We used the unnamed code with LDA to calculate the Young's modulus, band gap and longitudinal speed of sound of 9 crystals that contain palladium, and the table summarizes what came out.

```
crystal                Young's modulus (GPa)  band gap (eV)  longitudinal speed of sound (km/s)
Cu3Au4PdSn4 (C2/m)                      96.6            0.0                                 3.7
CePdSn (half-Heusler)                   95.9            0.2                                 4.2
PdAs2 (C2/c)                           120.0            0.3                                 4.6
Pd2As3P (P1)                           129.7            0.3                                 4.9
LiPd7 (Fm-3m)                          171.3            0.0                                 5.0
InNiCuPd (Pmmm)                        186.3            0.0                                 5.1
CoNiPd2Ge4 (Pm)                        168.8            0.0                                 5.2
PdAsP (Cc)                             142.1            0.5                                 5.2
Pd2AsP3 (P1)                           154.3            0.4                                 5.6
```

On the whole, crystals with a higher longitudinal speed of sound also tend to have a higher Young's modulus, although the trend is not without exceptions. Pd2AsP3 and InNiCuPd go against this tendency: with a longitudinal speed of sound of 5.6 km/s, Pd2AsP3 exceeds InNiCuPd (5.1 km/s) in this respect, yet its Young's modulus, 154.3 GPa, is lower than that of InNiCuPd, 186.3 GPa. PdAsP likewise breaks the pattern when set beside LiPd7. With 5.2 km/s, its longitudinal speed of sound is higher than the 5.0 km/s of LiPd7, but its Young's modulus (142.1 GPa) is lower than that of LiPd7 (171.3 GPa). InNiCuPd stands out with the highest Young's modulus, 186.3 GPa, whereas the lowest value, 95.9 GPa, is found for CePdSn. Band gaps calculated with LDA are usually smaller than measured ones.